The table below lists the mean nearest-neighbour distance, density, Debye temperature and Young's modulus of 12 crystals of space group P4/mmm. All values were calculated with PBE in GPAW.

| crystal | mean nearest-neighbour distance (Å) | density (g/cm³) | elastic Debye temperature (K) | Young's modulus (GPa) |
|---|---|---|---|---|
| CsRbSn2Br6 | 3.18 | 3.796 | 143.3 | 22 |
| K4SeS | 3.26 | 2.036 | 212.7 | 23 |
| KNaH2 | 2.65 | 1.419 | 381.2 | 32 |
| SnPbTe2 | 3.24 | 7.100 | 195.4 | 64 |
| Mg4SiSn | 2.82 | 2.844 | 387.1 | 79 |
| Mg4SiGe | 2.76 | 2.521 | 480.2 | 100 |
| AgPd | 2.84 | 10.830 | 249.6 | 106 |
| CuGePF | 2.24 | 5.067 | 394.1 | 111 |
| CuRh | 2.66 | 10.377 | 323.3 | 148 |
| PdPt | 2.79 | 16.252 | 252.6 | 157 |
| CoRuSi2 | 2.46 | 7.601 | 468.2 | 208 |
| TiVC2 | 2.12 | 5.318 | 951.2 | 485 |

Of the crystals in the table, TiVC2 had the highest Debye temperature, at 951.2 K, and CsRbSn2Br6 the lowest, at 143.3 K. In most cases, a larger mean nearest-neighbour distance was accompanied by a lower Debye temperature. An exception to this tendency was K4SeS: its mean nearest-neighbour distance was larger than that of CsRbSn2Br6 (3.26 Å against 3.18 Å), yet its Debye temperature was higher (212.7 K against 143.3 K). Another exception involved Mg4SiSn and CuRh. Although Mg4SiSn had the larger mean nearest-neighbour distance, at 2.82 Å against 2.66 Å for CuRh, its Debye temperature of 387.1 K was higher than the 323.3 K found for CuRh.